I ran r2SCAN calculations in VASP on 18 crystals of space group Amm2, and the table below collects their density and volume per atom. The column for mean atomic mass is derived from each formula, not computed.

```
crystal      density (g/cm³)  mean atomic mass (u)  volume per atom (Å³)
CsK5S6                  2.25                    43                  32.1
Mg6CuSb                 3.25                    41                  21.2
ScB3N4                  3.39                    17                   8.2
Sc3ZrB2C4               4.12                    30                  11.9
HfTiAl4O10              4.86                    31                  10.6
GaIn3Sb3As              5.54                   107                  32.0
Li3AgPd2H4              5.59                    35                  10.3
Cd3HgTeSeS2             5.83                   101                  28.8
ZrTi9Ge6                6.05                    60                  16.4
La3AlO6                 6.10                    54                  14.7
YSc2In2N5               6.27                    48                  12.7
KScPb2O6                6.46                    59                  15.3
Nb3B2C                  7.12                    52                  12.1
TaNb5P6                 7.21                    69                  16.0
ZnHg3Se4                7.33                   123                  27.8
NbWSi2Ge2               8.95                    80                  14.8
InAg9AuBi              11.00                   124                  18.8
NbW                    13.66                   138                  16.8
```

I find the highest density for NbW (13.66 g/cm³) and the lowest for CsK5S6 (2.25 g/cm³). As a rule, the density is higher where the mean atomic mass is higher, with some exceptions. Compare GaIn3Sb3As with Nb3B2C: GaIn3Sb3As has the higher mean atomic mass (107 u versus 52 u), but a density (5.54 g/cm³) that is lower than that of Nb3B2C (7.12 g/cm³). Density follows from mean atomic mass divided by volume per atom. For GaIn3Sb3As the volume per atom, 32.0 Å³, exceeds that of Nb3B2C, 12.1 Å³, by more than its mass exceeds that of Nb3B2C, so GaIn3Sb3As ends up the less dense crystal. The 4 crystals that contain niobium have a mean density of 9.23 g/cm³. The others average 5.57 g/cm³.